### Table of density, Drude plasma energy and product of resistivity and mean free path for crystals that contain indium

Listed here are 6 crystals that contain indium with their density, Drude plasma energy and product of resistivity and mean free path, calculated at the PBEsol level using VASP 6.6.1.

\begin{tabular}{lrrr}
\hline
crystal & density (g/cm³) & Drude plasma energy (eV) & resistivity × mean free path (×10⁻¹⁶ Ω m²) \\
\hline
LuInAu2 (Heusler) & 14.383 & 6.72 & 10.706 \\
InCu2Au2Sb (I4mm) & 11.819 & 6.52 & 11.920 \\
In2CoCu (Heusler) & 9.530 & 5.73 & 8.844 \\
Li3In2 (R-3m) & 4.521 & 5.43 & 16.797 \\
InCuPd2 (P4/mmm) & 10.851 & 4.96 & 17.304 \\
TiIn (Imma) & 7.186 & 2.95 & 19.051 \\
\hline
\end{tabular}

A higher density usually goes together with a higher Drude plasma energy in this table. The tendency does not hold for InCuPd2 and In2CoCu. The density is 10.851 g/cm³ for InCuPd2 and 9.530 g/cm³ for In2CoCu, so it is higher for InCuPd2, whereas the Drude plasma energy of InCuPd2 (4.96 eV) is lower than that of In2CoCu (5.73 eV). The density is highest for LuInAu2 and lowest for Li3In2, with values of 14.383 g/cm³ and 4.521 g/cm³.